For 15 films with (001) faces, the density of states near the Fermi level and mean nearest-neighbour distance were calculated with PBE, using VASP 6.6.1, and are listed in the table.

\begin{tabular}{lrrrr}
\hline
crystal & crystal structure & film & DOS within 0.2 eV of the Fermi level (states/eV per atom) & mean nearest-neighbour distance (Å) \\
\hline
YBi(001) & rock salt & 19.0 Å & 0.1 & 3.13 \\
ScSb(001) & – & 12 Å, Sc at the surface & 0.2 & 2.90 \\
TaB(001) & rock salt & 4.6 Å & 0.3 & 2.31 \\
MoO2(001) & P4\_2/mnm & 6.4 Å & 0.3 & 1.87 \\
Zn2Al5(001) & C2/m & 8.3 Å & 0.4 & 2.73 \\
Ti2NbN3(001) & Immm & 9.2 Å & 0.4 & 2.08 \\
In(001) & fcc & 9.6 Å & 0.5 & 3.38 \\
NiCu4(001) & C2/m & 10.9 Å & 0.5 & 2.49 \\
FeB(001) & Pnma & 8.0 Å & 0.6 & 1.91 \\
LaTe(001) & rock salt & 19.5 Å & 0.8 & 3.19 \\
VAs(001) & Pnma & 9.4 Å & 0.9 & 2.45 \\
Fe2Ni3(001) & – & 13 Å, Ni at the surface & 1.0 & 2.46 \\
Tc(001) & fcc & 15.5 Å & 1.2 & 2.68 \\
AlCo2Cu2(001) & I4/mmm & 7.3 Å & 1.2 & 2.46 \\
Zr2Ag(001) & I4/mmm & 12.1 Å & 1.4 & 3.01 \\
\hline
\end{tabular}

The highest density of states near the Fermi level in the table belongs to Zr2Ag(001), at 1.4 states/eV per atom, and the lowest to YBi(001), at 0.1 states/eV per atom. The density of states near the Fermi level does not follow the mean nearest-neighbour distance in any clear way across this set. A similar mean nearest-neighbour distance does not mean a similar density of states near the Fermi level. For YBi(001) and LaTe(001), the mean nearest-neighbour distance is 3.13 Å and 3.19 Å, while the density of states near the Fermi level is 0.1 states/eV per atom and 0.8 states/eV per atom.